Surface energy, mean nearest-neighbour distance and work function for a set of films with (111) faces

The table lists the surface energy, mean nearest-neighbour distance and work function of 11 films with (111) faces. All values were calculated with PBE in SIESTA 5.4.2.

\begin{tabular}{lrrrrr}
\hline
crystal & crystal structure & film & surface energy (J/m²) & mean nearest-neighbour distance (Å) & work function (eV) \\
\hline
In(111) & bcc & 6.6 Å & 0.37 & 3.223 & 3.60 \\
In2Pt(111) & antifluorite & 18.7 Å & 0.78 & 2.811 & 3.87 \\
Al(111) & fcc & 4.7 Å & 0.89 & 2.848 & 3.92 \\
Ag(111) & fcc & 12.0 Å & 0.89 & 2.922 & 4.30 \\
Mg3Sc(111) & Cu3Au type & 7.8 Å & 0.98 & 3.142 & 3.03 \\
Au(111) & fcc & 9.6 Å & 1.00 & 2.942 & 5.20 \\
NiAu3(111) & Cu3Au type & 4.6 Å & 1.18 & 2.689 & 5.19 \\
PdPt3(111) & Cu3Au type & 9.1 Å & 1.64 & 2.775 & 5.55 \\
Nb3Sn(111) & Cu3Au type & 9.6 Å & 1.65 & 2.875 & 4.22 \\
Ru(111) & fcc & 6.5 Å & 2.40 & 2.633 & 4.79 \\
Ir(111) & fcc & 4.5 Å & 2.74 & 2.666 & 5.00 \\
\hline
\end{tabular}

- The mean nearest-neighbour distance is largest for In(111), with 3.223 Å. It is smallest for Ru(111), with 2.633 Å.
- Crystals with a higher surface energy mostly have a smaller mean nearest-neighbour distance. There are exceptions.
- Au(111) does not fit the pattern when set beside In2Pt(111). Its surface energy is higher (1.00 J/m² against 0.78 J/m²). Its mean nearest-neighbour distance is larger (2.942 Å against 2.811 Å).
- The tendency also fails for Nb3Sn(111) and NiAu3(111). Of the two, Nb3Sn(111) has the higher surface energy, 1.65 J/m² against 1.18 J/m². Even so, its mean nearest-neighbour distance of 2.875 Å is larger than the value of 2.689 Å for NiAu3(111).